## Table of formation energy and mean nearest-neighbour distance for crystals that contain phosphorus

The values below are calculated, not measured. They give the formation energy and mean nearest-neighbour distance of 17 crystals that contain phosphorus, from PBEsol runs in VASP 6.6.1. Note one point about the mean atomic mass. It is taken from the formula, not calculated. Not every crystal here may be possible to make. Calculations of this kind cannot tell, and some are known only on paper.

| crystal | structure | formation energy (eV/atom) | mean atomic mass (u) | mean nearest-neighbour distance (Å) |
|---|---|---|---|---|
| B2PN | I-42d | -0.516 | 16.65 | 1.7053 |
| Al3GaPN3 | Cm | -0.886 | 27.96 | 1.9611 |
| In2B5P7 | R3m | -0.125 | 35.75 | 2.0416 |
| ScBP2 | P3m1 | -0.240 | 29.43 | 2.1124 |
| Al3B2P5 | R3m | -0.240 | 25.74 | 2.1306 |
| Ni3P | P6_322 | -0.185 | 51.76 | 2.1387 |
| LiCo6P4 | P-6m2 | -0.751 | 44.04 | 2.2351 |
| CrCoAsP | P3m1 | -0.392 | 54.21 | 2.2859 |
| GaRu2P | P2_1 | -0.463 | 75.71 | 2.3405 |
| Ga5SbAs3P | Cm | -0.271 | 72.61 | 2.4328 |
| Al2InAs2P | Cm | -0.379 | 58.27 | 2.4340 |
| NaScZn4P4 | P2/m | -0.527 | 45.34 | 2.4438 |
| Al3In3SbAs2P3 | Cm | -0.275 | 65.83 | 2.4520 |
| Al2BiP | P3m1 | -0.113 | 73.48 | 2.4825 |
| Ga2In4As5P | Cm | -0.219 | 83.69 | 2.5252 |
| Cu6AsP | P4/mmm | -0.011 | 60.90 | 2.5408 |
| AlIn6As2P5 | I4mm | -0.056 | 72.90 | 2.6254 |

The table shows a trend. When the mean atomic mass is higher, the mean nearest-neighbour distance is mostly larger too. Compare GaRu2P and Cu6AsP: mean atomic mass 75.71 u and 60.90 u, mean nearest-neighbour distance 2.3405 Å and 2.5408 Å. Here the crystal with the higher mean atomic mass has the smaller mean nearest-neighbour distance, against the trend. The mean nearest-neighbour distance is largest for AlIn6As2P5 (2.6254 Å) and smallest for B2PN (1.7053 Å).